## Films that contain oxygen: calculated electron affinity, ionisation energy and minimum direct gap

Listed are 14 films that contain oxygen with their electron affinity, ionisation energy and minimum direct gap, as calculated by r2SCAN in VASP. Relaxation of the structures had been carried out beforehand with PBEsol.

| crystal | crystal structure | film | electron affinity (eV) | ionisation energy (eV) | minimum direct gap (eV) |
|---|---|---|---|---|---|
| PtGeO3(010) | Cc | 17.6 Å | 5.3 | 5.942 | 0.720 |
| Ca2CuO3(010) | Immm | 7.6 Å | 3.4 | 4.161 | 0.827 |
| ZnO(110) | zinc blende | 9.7 Å | 4.7 | 6.203 | 1.548 |
| WO3(100) | P4/ncc | 10.5 Å | 7.2 | 8.991 | 1.753 |
| LiInO2(11-20) | R-3m | 4.8 Å | 3.7 | 5.277 | 1.774 |
| Y3P3Se2O10(100) | – | 10 Å, Se at the surface | 2.5 | 4.798 | 2.266 |
| MgO(110) | rock salt | 8.9 Å | 2.2 | 4.842 | 2.613 |
| Sc2BiBrO4(101) | P4/mmm | 10.8 Å | 2.7 | 5.737 | 3.035 |
| LaCO(010) | C2/m | 5.9 Å | 1.3 | 4.438 | 3.216 |
| TiGeO4(001) | P-42_1m | 5.9 Å | 5.0 | 8.307 | 3.360 |
| SnSiO4(010) | Pc | 5.3 Å | 5.4 | 8.678 | 3.433 |
| LaYO3(010) | – | 8 Å, La at the surface | 1.0 | 4.405 | 3.635 |
| ZrHfO4(010) | – | 10 Å, O at the surface | 3.5 | 7.380 | 3.955 |
| ZrO2(010) | Pnma | 4.0 Å | 2.4 | 7.676 | 5.362 |

The largest electron affinity in the table is found for WO3(100) (7.2 eV), the smallest for LaYO3(010) (1.0 eV). On the whole, the ionisation energy is higher where the electron affinity is larger, although the tendency is not strict. The tendency does not hold for LiInO2(11-20) compared with ZrO2(010). With electron affinity values of 3.7 eV and 2.4 eV, their ionisation energies are 5.277 eV and 7.676 eV, so the ionisation energy of LiInO2(11-20) is lower. A similar electron affinity does not imply a similar ionisation energy: PtGeO3(010) and SnSiO4(010), with 5.3 eV and 5.4 eV, have an ionisation energy of 5.942 eV and 8.678 eV, respectively.